Calculated values of the maximum atomic spin moment and gap between filled and empty levels are presented for 14 point defects in crystals that contain oxygen. The calculations were carried out with VASP 6.6.1 at the TASK level. Prior to these calculations, all structures were relaxed using HSE06.

```
crystal   crystal structure                        defect  max. spin moment of an atom (μB)  gap between filled and empty levels (eV)
Al2O3                  R-3c    Fe-doped, cell of 40 atoms                             4.239                                     2.733
Sr2SnO4                Cmce     V-doped, cell of 28 atoms                             1.067                                     0.801
In2O3                  R-3c    Au-doped, cell of 30 atoms                             0.907                                     0.972
Ti3Pb2O8               C2/m    Sb-doped, cell of 26 atoms                             0.719                                     0.502
HfSiO4             I4_1/amd    Ir-doped, cell of 48 atoms                             0.702                                     0.625
Nb2O5                  C2/c    Pt-doped, cell of 28 atoms                             0.601                                     0.626
CdSiSnO5               C2/c  Si vacancy, cell of 47 atoms                             0.425                                     0.166
KPH2O4                 Fdd2    Ge-doped, cell of 32 atoms                             0.424                                     0.715
MgMoO4                 C2/m    Ta-doped, cell of 24 atoms                             0.369                                     0.168
Zr3GeO8               I-42m     P-doped, cell of 24 atoms                             0.364                                     1.077
SiO2                   C2/c                      8.33% Br                             0.341                                     3.414
Sc6TeO12                R-3    Ti-doped, cell of 38 atoms                             0.245                                     0.788
Sr2GeO4                Ama2    La-doped, cell of 28 atoms                             0.242                                     1.520
Bi2SiO5              Cmc2_1    Sb-doped, cell of 32 atoms                             0.228                                     0.979
```

Values of the maximum atomic spin moment range from 0.228 μB for Sb-doped Bi2SiO5 to 4.239 μB for Fe-doped Al2O3. Within this set, the maximum atomic spin moment shows no evident dependence on the gap between filled and empty levels.